In SIESTA 5.4.2, we ran WC calculations on 13 films with (11-20) faces. The table holds the resulting minimum direct gap and electron affinity. The crystal structures were relaxed beforehand with PBE, a different method from the one used for these calculations.

| crystal | crystal structure | film | minimum direct gap (eV) | electron affinity (eV) |
|---|---|---|---|---|
| SrGa2H2(11-20) | P-3m1 | 4.4 Å | 0.44 | 3.0 |
| Ba2ScTaS6(11-20) | R-3 | 14.1 Å | 0.88 | 5.0 |
| Ga2InAs3(11-20) | P3m1 | 8.4 Å | 1.06 | 3.9 |
| AlInCdO4(11-20) | R3m | 8.4 Å | 1.10 | 4.8 |
| AlBSbAs(11-20) | R3m | 3.9 Å | 1.19 | 3.9 |
| GaBP2(11-20) | P3m1 | 3.5 Å | 1.30 | 4.3 |
| Ga2AsP(11-20) | R3m | 8.0 Å | 1.63 | 4.0 |
| La2LuYO6(11-20) | P3m1 | 7.6 Å | 3.20 | 0.8 |
| SiC(11-20) | wurtzite | 6.2 Å, H-capped | 3.34 | 2.0 |
| LiNbO3(11-20) | R3c | 5.2 Å | 3.46 | 2.8 |
| BN(11-20) | wurtzite | 8.9 Å | 4.19 | 2.9 |
| KCaCO3F(11-20) | P-6m2 | 12.9 Å | 4.33 | 1.1 |
| Ca2ClF3(11-20) | R3m | 7.8 Å | 5.53 | 0.8 |

In most cases, the crystals whose minimum direct gap is larger are those whose electron affinity is smaller. GaBP2(11-20) and SrGa2H2(11-20) go against this tendency. The minimum direct gap is 1.30 eV for GaBP2(11-20) and 0.44 eV for SrGa2H2(11-20), so it is larger for GaBP2(11-20), but the electron affinity of GaBP2(11-20) is larger: 4.3 eV compared with 3.0 eV.